# Crystals that contain nitrogen: elastic constant C12, Poisson's ratio, longitudinal speed of sound and elastic constant C44

Calculations with PET-MAD-S 1.6 in UPET provided the elastic constant C12, Poisson's ratio, longitudinal speed of sound and elastic constant C44 of the 15 crystals that contain nitrogen in the table.

```json
[
  {"crystal": "BaHfNCl (R3m)", "C12 (GPa)": 49.53, "Poisson's ratio": 0.2219, "longitudinal speed of sound (km/s)": 3.99, "C44 (GPa)": 32},
  {"crystal": "Zr2TaC2N (I4/mmm)", "C12 (GPa)": 187.25, "Poisson's ratio": 0.2225, "longitudinal speed of sound (km/s)": 6.79, "C44 (GPa)": 123},
  {"crystal": "La3AlN (Pm-3m)", "C12 (GPa)": 34.21, "Poisson's ratio": 0.2242, "longitudinal speed of sound (km/s)": 4.60, "C44 (GPa)": 42},
  {"crystal": "Mg4TiN4 (P-43m)", "C12 (GPa)": 71.10, "Poisson's ratio": 0.2367, "longitudinal speed of sound (km/s)": 8.93, "C44 (GPa)": 80},
  {"crystal": "Al2Ga5N7 (R-3m)", "C12 (GPa)": 145.35, "Poisson's ratio": 0.2369, "longitudinal speed of sound (km/s)": 8.47, "C44 (GPa)": 139},
  {"crystal": "ZrSi3GeSnN8 (R3m)", "C12 (GPa)": 143.27, "Poisson's ratio": 0.2495, "longitudinal speed of sound (km/s)": 8.68, "C44 (GPa)": 131},
  {"crystal": "ZrWN2 (P-6)", "C12 (GPa)": 201.41, "Poisson's ratio": 0.2724, "longitudinal speed of sound (km/s)": 6.73, "C44 (GPa)": 169},
  {"crystal": "V2W3N5 (P-6m2)", "C12 (GPa)": 199.90, "Poisson's ratio": 0.2757, "longitudinal speed of sound (km/s)": 6.53, "C44 (GPa)": 136},
  {"crystal": "AlGa3In2N6 (P31m)", "C12 (GPa)": 118.24, "Poisson's ratio": 0.2779, "longitudinal speed of sound (km/s)": 6.94, "C44 (GPa)": 79},
  {"crystal": "GaBN2 (P3m1)", "C12 (GPa)": 175.71, "Poisson's ratio": 0.2820, "longitudinal speed of sound (km/s)": 9.06, "C44 (GPa)": 120},
  {"crystal": "Al5GaP2N4 (P3m1)", "C12 (GPa)": 88.72, "Poisson's ratio": 0.2834, "longitudinal speed of sound (km/s)": 8.56, "C44 (GPa)": 72},
  {"crystal": "GaInN2 (P-4m2)", "C12 (GPa)": 57.67, "Poisson's ratio": 0.2926, "longitudinal speed of sound (km/s)": 6.32, "C44 (GPa)": 112},
  {"crystal": "Ga3In2N5 (R3m)", "C12 (GPa)": 103.90, "Poisson's ratio": 0.2947, "longitudinal speed of sound (km/s)": 6.41, "C44 (GPa)": 63},
  {"crystal": "ScIn5N6 (P31m)", "C12 (GPa)": 107.52, "Poisson's ratio": 0.3275, "longitudinal speed of sound (km/s)": 5.71, "C44 (GPa)": 49},
  {"crystal": "NbMoCN (R3m)", "C12 (GPa)": 235.40, "Poisson's ratio": 0.3544, "longitudinal speed of sound (km/s)": 6.91, "C44 (GPa)": 100}
]
```

Crystals with a higher elastic constant C44 tend to have a higher elastic constant C12, although not without exception. One deviation concerns Al2Ga5N7 and NbMoCN: with 139 GPa against 100 GPa, Al2Ga5N7 has the higher elastic constant C44, yet its elastic constant C12, 145.35 GPa, is lower than the 235.40 GPa of NbMoCN. The same deviation occurs for GaInN2 relative to ScIn5N6. The higher elastic constant C44 belongs to GaInN2 (112 GPa vs. 49 GPa), but its elastic constant C12 is lower (57.67 GPa vs. 107.52 GPa). A mean elastic constant C44 of 141 GPa is found for the 3 crystals that contain zirconium, and one of 85 GPa for the rest. The highest elastic constant C44 in the table is found for ZrWN2, with 169 GPa. The lowest elastic constant C44 is that of BaHfNCl, with 32 GPa.